The table below lists the electron affinity, ionisation energy and minimum direct gap of 9 films with (100) faces. I calculate all values with PBEsol in GPAW. The geometries are those relaxed with LDA, a separate step with another method.

| crystal | crystal structure | film | electron affinity (eV) | ionisation energy (eV) | minimum direct gap (eV) |
|---|---|---|---|---|---|
| ZrTiO4(100) | I-4m2 | 7.7 Å | 3.9 | 6.847 | 3.179 |
| PbClF(100) | P4/nmm | 10.0 Å | 2.9 | 6.229 | 3.493 |
| Li2HfO3(100) | C2/m | 14.0 Å | 2.0 | 6.013 | 4.585 |
| Sc2SeS2(100) | I-4m2 | 7.6 Å | 5.3 | 5.689 | 0.438 |
| GaTlSe2(100) | I4/mcm | 3.9 Å | 4.4 | 5.319 | 0.930 |
| GaCu2BSe4(100) | I-4 | 13.3 Å | 4.7 | 4.964 | 0.503 |
| Si2GeC(100) | Pmn2_1 | 6.7 Å | 4.5 | 4.835 | 0.739 |
| GaInSb2(100) | Pmn2_1 | 8.8 Å | 3.8 | 4.815 | 1.255 |
| YBiTeO2(100) | I4mm | 7.8 Å | 2.7 | 3.975 | 1.292 |

The minimum direct gap ranges from 0.438 eV for Sc2SeS2(100) up to 4.585 eV for Li2HfO3(100). The minimum direct gap and the electron affinity mostly run against each other. A larger minimum direct gap usually comes with a smaller electron affinity. Compare ZrTiO4(100) with GaInSb2(100). The minimum direct gap is 3.179 eV for ZrTiO4(100) and 1.255 eV for GaInSb2(100). The electron affinity is 3.9 eV and 3.8 eV. So ZrTiO4(100) has the larger minimum direct gap and yet the larger electron affinity. The mean minimum direct gap is 0.624 eV among the crystals that contain selenium (there are 3) and 2.424 eV among the others.